# Results for crystals with the cubic perovskite structure: density, band gap and volume per atom

For 9 crystals with the cubic perovskite structure, the table reports the density, band gap and volume per atom as calculated with PBE+U in VASP 6.6.1. The calculations do not produce the mean atomic mass. The formula alone determines it.

```
crystal	density (g/cm³)	band gap (eV)	mean atomic mass (u)	volume per atom (Å³)
BaMoO3	6.89	0.0	56	13.6
SnPbO3	8.84	1.0	75	14.1
HfSnO3	8.09	1.8	69	14.2
HfPbO3	10.06	2.4	87	14.3
BaTaO3	8.70	0.0	73	14.0
PbZrO3	7.84	2.3	69	14.7
BaPbO3	7.91	0.0	79	16.5
KZnF3	3.96	4.7	32	13.5
TiSnO3	5.71	1.5	43	12.5
```

Crystals with a higher mean atomic mass tend to have a larger volume per atom as well, though not in every case. Against the trend, the volume per atom of SnPbO3 is smaller than that of PbZrO3, 14.1 Å³ against 14.7 Å³, although its mean atomic mass is higher, 75 u against 69 u.